For 10 crystals of three elements, mean nearest-neighbour distance and density were calculated with PET-OMat-S in UPET 0.3.1. The table sums up what came out. The average atomic mass needs no calculation of this kind, since the formula fixes it.

```
crystal            mean nearest-neighbour distance (Å)  mean atomic mass (u)  density (g/cm³)
MoTe3O12 (P4/mmm)                               1.9047                    42            5.003
ZrTiB4 (Immm)                                   2.0154                    30            5.307
TiMoN2 (P6_3/mmc)                               2.1509                    43            7.241
Hf2NbN3 (P-3m1)                                 2.2306                    82           11.872
Ta3NiSi4 (Pm)                                   2.4290                    89           10.071
AlInP2 (Ima2)                                   2.4295                    51            3.605
MgPtAs2 (R3m)                                   2.4554                    92            6.261
NbPSe (Immm)                                    2.5414                    68            6.329
Al4Sb3P (Amm2)                                  2.5496                    63            3.783
Ag2PdSn (Pmn2_1)                                2.8849                   110           10.065
```

Ag2PdSn comes out on top for mean nearest-neighbour distance with 2.8849 Å, while MoTe3O12 sits at the bottom with 1.9047 Å. Sorting by mean atomic mass mostly sorts by mean nearest-neighbour distance as well: crystals with a higher mean atomic mass generally show a larger mean nearest-neighbour distance. The trend breaks for Ta3NiSi4 and Al4Sb3P. With 89 u against 63 u, the mean atomic mass of Ta3NiSi4 is higher, while its mean nearest-neighbour distance of 2.4290 Å is smaller than the 2.5496 Å of Al4Sb3P. A further case is Hf2NbN3. With 82 u, it has the higher mean atomic mass compared with 51 u for AlInP2, yet its mean nearest-neighbour distance of 2.2306 Å is smaller than the 2.4295 Å found for AlInP2.